# Point defects in crystals that contain silicon and their maximum shift of a host atom, outward shift of the neighbours and defect formation energy

I calculated the maximum shift of a host atom, outward shift of the neighbours and defect formation energy of 16 point defects in crystals that contain silicon with PET-OMat-S, running UPET, and set out the values in the table below.

| crystal | crystal structure | defect | max. shift of a host atom (Å) | mean outward shift of neighbours (Å) | defect formation energy (eV) |
|---|---|---|---|---|---|
| YPt2Si2 | P4/nmm | Pt vacancy (5-fold site), cell of 29 atoms | 0.285 | −0.240 | 3.06 |
| Si2PbC3 | P6_3mc | C-on-Si antisite (site 2 of 2), cell of 36 atoms | 0.311 | −0.225 | 4.51 |
| Si4Ge3C | Cm | Si vacancy (site 1 of 4), cell of 31 atoms | 1.811 | −0.224 | 1.36 |
| SiC | zinc blende | C-on-Si antisite, cell of 54 atoms | 0.202 | −0.202 | 3.01 |
| Si4SnC5 | R3m | C-on-Si antisite (site 3 of 4), cell of 40 atoms | 0.216 | −0.192 | 4.28 |
| SiSn5 | P-3m1 | Si-on-Sn antisite (site 2 of 5), cell of 36 atoms | 0.208 | −0.176 | −0.21 |
| BaSi2 | CdI2 type | Si vacancy, cell of 53 atoms | 0.255 | −0.153 | 0.69 |
| Si7Ge5 | P3m1 | Si vacancy (site 4 of 7), cell of 47 atoms | 0.475 | −0.111 | 3.20 |
| ZrTiSiGe | Pm | Ti vacancy (site 4 of 4), cell of 31 atoms | 0.138 | −0.061 | 2.38 |
| HfTiSi2 | Pmc2_1 | Ti vacancy, cell of 31 atoms | 0.078 | −0.043 | 3.22 |
| SiGe5N8 | Pm | N vacancy (site 1 of 8), cell of 27 atoms | 0.233 | −0.030 | 2.94 |
| VWMo2Si8 | I-4m2 | Si vacancy (next to 3 Mo, 5 Si and 2 W), cell of 23 atoms | 0.118 | −0.009 | 2.72 |
| NiPdSi2 | Pmn2_1 | Si vacancy (site 2 of 2), cell of 31 atoms | 0.170 | 0.013 | 0.80 |
| Si3Ge3N8 | R-3m | Ge-on-Si antisite (4-fold site), cell of 28 atoms | 0.083 | 0.070 | 1.95 |
| Ni4SiGe3 | Pm | Si vacancy, cell of 31 atoms | 0.175 | 0.089 | 1.93 |
| LaNiSi | I4_1md | Ni vacancy, cell of 29 atoms | 0.140 | 0.127 | 1.39 |

On the whole, crystals with a larger outward shift of the neighbours have a smaller maximum shift of a host atom, although there are exceptions. A counterexample: the Si vacancy in Ni4SiGe3 (outward shift of the neighbours 0.089 Å, maximum shift of a host atom 0.175 Å) and the Ti vacancy in HfTiSi2 (outward shift of the neighbours −0.043 Å, maximum shift of a host atom 0.078 Å). The outward shift of the neighbours of the Si vacancy in Ni4SiGe3 is larger, yet its maximum shift of a host atom is larger. Likewise, the Si vacancy in Si7Ge5 has a larger outward shift of the neighbours than the C-on-Si antisite in SiC, at −0.111 Å against −0.202 Å, while its maximum shift of a host atom of 0.475 Å is nonetheless larger than the value of 0.202 Å for the C-on-Si antisite in SiC. The maximum shift of a host atom ranges from 0.078 Å for the Ti vacancy in HfTiSi2 to 1.811 Å for the Si vacancy in Si4Ge3C.

The defects are neutral, and their energies are for atoms exchanged with the pure elements.